The table lists the density and volume per atom of 15 crystals of space group P4/mmm, calculated at the PBEsol level with Quantum ESPRESSO 7.5. The mean atomic mass is fixed by the chemical formula and therefore does not depend on the calculations.

| crystal | density (g/cm³) | mean atomic mass (u) | volume per atom (Å³) |
|---|---|---|---|
| GaAuMo2 | 12.468 | 115 | 15.3 |
| Ti2MnCo | 6.925 | 52 | 12.6 |
| AlCoNi6 | 8.530 | 55 | 10.7 |
| Nb2CrFe | 8.664 | 73 | 14.1 |
| Ca2ScTaO6 | 5.233 | 40 | 12.8 |
| LiCdHg6 | 12.792 | 165 | 21.5 |
| KNaBr2 | 2.977 | 55 | 30.9 |
| Sr2TaFeO6 | 6.852 | 51 | 12.3 |
| Sr2VCrO6 | 5.651 | 37 | 11.0 |
| TiNbO4 | 5.883 | 34 | 9.6 |
| AlH2F | 1.902 | 12 | 10.5 |
| TiTaAl2 | 7.303 | 71 | 16.1 |
| BaPdO2 | 7.314 | 69 | 15.7 |
| Ta5Mo3 | 14.918 | 149 | 16.6 |
| La2VCuO6 | 7.030 | 49 | 11.5 |

The density ranges from 1.902 g/cm³ for AlH2F to 14.918 g/cm³ for Ta5Mo3. In general, the density is higher where the mean atomic mass is higher, although the relation is not strict. One departure from the trend concerns KNaBr2 and La2VCuO6: the mean atomic mass of KNaBr2 is higher (55 u versus 49 u), yet its density (2.977 g/cm³) is lower than that of La2VCuO6 (7.030 g/cm³). Density depends on both mean atomic mass and volume per atom. In the case of KNaBr2 and La2VCuO6, the heavier atoms of KNaBr2 are more than offset by its volume per atom of 30.9 Å³, compared with 11.5 Å³ for La2VCuO6, so that KNaBr2 is the less dense of the two. A comparable exception arises for Ca2ScTaO6 and TiNbO4. The higher mean atomic mass belongs to Ca2ScTaO6 (40 u, compared with 34 u for TiNbO4), but the density of Ca2ScTaO6, 5.233 g/cm³, is lower than that of TiNbO4, 5.883 g/cm³. The atoms of Ca2ScTaO6 are heavier on average than those of TiNbO4, yet Ca2ScTaO6 is less dense. The explanation lies in the space they occupy, since the volume per atom of 12.8 Å³ for Ca2ScTaO6 exceeds the 9.6 Å³ of TiNbO4.